**The Fermi velocity and density of states near the Fermi level of crystals of three elements**

Using GPAW 26.7.0 at the PBEsol level, we calculated the Fermi velocity and density of states near the Fermi level of 18 crystals of three elements. The table summarizes the results. The crystal structures were relaxed beforehand with PBE. The mean atomic mass requires no calculation, as the formula determines it.

\begin{tabular}{lrrrr}
\hline
crystal & structure & mean Fermi velocity (×10⁵ m/s) & DOS within 0.2 eV of the Fermi level (states/eV per atom) & mean atomic mass (u) \\
\hline
TiBeB & P-6m2 & 4.803 & 0.401 & 22.6 \\
TiMoC & P3m1 & 2.003 & 0.641 & 51.9 \\
CoNiCu2 & Cmmm & 2.343 & 1.256 & 61.2 \\
Mn2CoPd & P4/mmm & 3.333 & 0.530 & 68.8 \\
Fe2CoPd & P-6m2 & 2.262 & 1.267 & 69.3 \\
LiInSe2 & P4/mmm & 2.868 & 0.519 & 69.9 \\
Co2CuAg & P3m1 & 4.555 & 0.584 & 72.3 \\
Nb2AsP & Imm2 & 3.293 & 0.185 & 72.9 \\
NiCu2Sn & Heusler & 7.187 & 0.450 & 76.1 \\
CoNiPd2 & Cmmm & 2.446 & 1.455 & 82.6 \\
Cu2TeSe & P-6m2 & 6.141 & 0.580 & 83.4 \\
Zn2TeSe & Amm2 & 4.830 & 0.257 & 84.3 \\
AlNiAu & I-4m2 & 6.330 & 0.576 & 94.2 \\
AuSbS2 & R-3m & 6.624 & 0.298 & 95.7 \\
MnFePt2 & I-4m2 & 3.121 & 0.723 & 125.2 \\
FeNiAu2 & P4/mmm & 2.076 & 1.329 & 127.1 \\
NiPt2Rh & P3m1 & 2.762 & 1.772 & 137.9 \\
MnAuIr2 & Pmm2 & 2.695 & 0.971 & 159.1 \\
\hline
\end{tabular}

At the extremes of Fermi velocity lie NiCu2Sn, with 7.187 ×10⁵ m/s, and TiMoC, with 2.003 ×10⁵ m/s. Crystals with a higher Fermi velocity tend to have a lower density of states near the Fermi level.

AlNiAu departs from this trend: its Fermi velocity of 6.330 ×10⁵ m/s exceeds the 3.293 ×10⁵ m/s of Nb2AsP, yet its density of states near the Fermi level of 0.576 states/eV per atom is higher than the 0.185 states/eV per atom of Nb2AsP. A mean Fermi velocity of 2.486 ×10⁵ m/s is found for the 3 crystals that contain iron, against 4.148 ×10⁵ m/s for all others.